We calculated the maximum atomic spin moments for 15 crystals that contain manganese, using LDA in SIESTA, and collected the results in the table that follows. All crystal structures had been relaxed with PBE before these calculations were run. The mean atomic mass isn't a result of the calculations. It follows directly from the formula.

| crystal | structure | max. spin moment of an atom (μB) | mean atomic mass (u) |
|---|---|---|---|
| MnFeB8 | P2/m | 0.5 | 20 |
| MnB2 | P6/mmm | 1.7 | 26 |
| MnB | Pnma | 1.8 | 33 |
| MnO | R-3m | 4.2 | 35 |
| MnS2 | Pa-3 | 1.1 | 40 |
| Mn2AlAs | P2_1 | 2.0 | 53 |
| MnFe2Co2Ni7 | Pmmm | 2.9 | 58 |
| Mn3Zn4Cu | Im-3m | 3.1 | 61 |
| Mn2Fe3Ni4Pd | P4mm | 3.4 | 62 |
| MnFeAs | P-62m | 3.0 | 62 |
| Mn3FeRu2As3 | Amm2 | 3.4 | 72 |
| Mn3Ni3Sn2 | Pm | 3.3 | 72 |
| MnNi9Pt2 | P4/mmm | 3.3 | 81 |
| MnFePt2 | Pmmm | 3.6 | 125 |
| MnHg | CsCl type | 3.9 | 128 |

There is a tendency here: where the maximum atomic spin moment is larger, the mean atomic mass is usually higher too. The tendency does not hold for every pair. MnO has the larger maximum atomic spin moment (4.2 μB against 3.0 μB for MnFeAs), yet its mean atomic mass of 35 u is lower than that of MnFeAs, at 62 u.